Calculated band gaps for crystals of two elements

This table gives calculated band gaps of 7 crystals of two elements. The calculations were done with PBEsol+SOC in Elk 10.4.9. Structure relaxation had been done beforehand with PBEsol. Mean atomic masses are taken from the formulas, not from the calculations.

```
crystal             band gap (eV)  mean atomic mass (u)
MnHg (P4/mmm)                 0.0                 127.8
WMo (CsCl type)               0.0                 139.9
LaAs (zinc blende)            1.3                 106.9
BeTe (zinc blende)            1.5                  68.3
BeSe (zinc blende)            2.3                  44.0
BeS (zinc blende)             2.9                  20.5
BeO (zinc blende)             6.7                  12.5
```

The series BeO 6.7 eV, BeS 2.9 eV, BeSe 2.3 eV, BeTe 1.5 eV replaces one element by the one below it in its group, and the band gap decreases every time. Crystals with higher mean atomic masses mostly have smaller band gaps. Crystals that contain beryllium, 4 in number, average 3.4 eV in band gap, compared with 0.4 eV for the rest.